Calculations with PBE+D3(BJ) in the unnamed code supply the change in volume per atom and distance to the site's neighbours of 9 point defects in crystals that contain tin, and these values make up the table below.

| crystal | crystal structure | defect | change in volume (%) | mean distance to neighbours (Å) |
|---|---|---|---|---|
| PtSnS4 | P-3m1 | 11.1% In, +2% biaxial strain in the (0001) plane | -0.191 | 2.619 |
| GeSnSe2S2 | Pm | Bi-doped, cell of 24 atoms | 2.647 | 2.793 |
| SnO | P4/nmm | 25% N, +1.2% biaxial strain in the (001) plane | -1.486 | 2.187 |
| GeSnS4 | I4_1/a | Al-doped, cell of 60 atoms | 0.152 | 2.264 |
| ZrSn2SeS5 | P3m1 | P-doped, cell of 36 atoms | -0.541 | 2.623 |
| Sn3Se2S4 | P-3m1 | Br-doped, cell of 36 atoms | 0.290 | 2.882 |
| SnS2 | CdI2 type | 25% P, −1.6% biaxial strain in the (0001) plane | 0.189 | 2.695 |
| MgSnO2 | Cm | F-doped, cell of 32 atoms | 1.518 | 2.353 |
| HfSnS4 | P-3m1 | Bi-doped, cell of 24 atoms | 1.826 | 2.698 |

The largest distance to the site's neighbours in the table belongs to Br-doped Sn3Se2S4 (2.882 Å), the smallest to SnO with 25% N (2.187 Å). A larger change in volume per atom is generally accompanied by a larger distance to the site's neighbours in this table. One exception is Al-doped GeSnS4. Its change in volume per atom of 0.152 % exceeds the -0.541 % of P-doped ZrSn2SeS5, while its distance to the site's neighbours, at 2.264 Å, is smaller than that of P-doped ZrSn2SeS5, at 2.623 Å. For the 3 crystals that contain selenium, the mean distance to the site's neighbours amounts to 2.766 Å, compared with 2.469 Å for the remainder of the table.